The mean nearest-neighbour distance, density, minimum direct gap and formation energy given here for 11 crystals of four elements were obtained by calculation, with r2SCAN as the method and VASP as the code.

| crystal | mean nearest-neighbour distance (Å) | density (g/cm³) | minimum direct gap (eV) | formation energy (eV/atom) |
|---|---|---|---|---|
| Hf2SiSnO8 (Imm2) | 1.911 | 7.9 | 3.276 | -3.05 |
| Ba2TiSiO6 (Fm-3m) | 2.055 | 6.3 | 2.620 | -3.17 |
| BaSrTi2O6 (P4mm) | 2.091 | 5.5 | 2.619 | -3.44 |
| Y2GaInN4 (P-42m) | 2.095 | 5.5 | 0.841 | -0.95 |
| AlSbAsN (R3m) | 2.170 | 4.8 | 1.010 | 0.35 |
| AlGa2As2P (I-4m2) | 2.415 | 4.4 | 1.815 | -0.53 |
| ZnCdSeS (Pmc2_1) | 2.435 | 5.0 | 1.510 | -0.82 |
| GaInCdTe4 (P222) | 2.705 | 5.5 | 1.002 | -0.48 |
| Ge2SnTe2Se (Cm) | 2.745 | 5.8 | 0.587 | -0.15 |
| GeSnTeSe (R3m) | 2.829 | 5.9 | 0.568 | -0.21 |
| SnPb7Se4S4 (Cmmm) | 3.001 | 7.6 | 0.197 | -0.65 |

In general, a larger mean nearest-neighbour distance goes along with a higher formation energy in these crystals, with some exceptions. Not every pair fits the tendency. The mean nearest-neighbour distance of SnPb7Se4S4 (3.001 Å) is larger than that of AlSbAsN (2.170 Å), but the formation energy of SnPb7Se4S4, -0.65 eV/atom, is lower than the 0.35 eV/atom found for AlSbAsN. The comparison of Ba2TiSiO6 with Y2GaInN4 shows that nearly equal mean nearest-neighbour distance (2.055 Å against 2.095 Å) can come with a clearly different formation energy (-3.17 eV/atom against -0.95 eV/atom).